Crystals that contain cobalt: calculated degree of spin polarisation near the Fermi level and net spin moment per atom

Here you find 8 crystals that contain cobalt with their degree of spin polarisation near the Fermi level and net spin moment per atom, each calculated with PBE in GPAW 26.7.0.

```
crystal	structure	degree of spin polarisation (%)	net moment per atom (μB)
MgCoGe2N4	Cm	71.59	0.28
Fe3Co2	C2/m	57.71	2.27
Co2Ru	antifluorite	55.83	0.77
InTlCo2Cu2	P-6m2	32.57	0.40
BaCo2As2	I4/mmm	25.99	0.21
GaInCo2Cu2	P-6m2	21.33	0.34
AlInCo2Cu2	P-6m2	18.37	0.32
HfVCoSi2	I-4m2	1.87	0.39
```

If you sort by net spin moment per atom, the degrees of spin polarisation near the Fermi level come out with no clear pattern. MgCoGe2N4 has the highest degree of spin polarisation near the Fermi level in the table, 71.59 %, and HfVCoSi2 has the lowest, 1.87 %.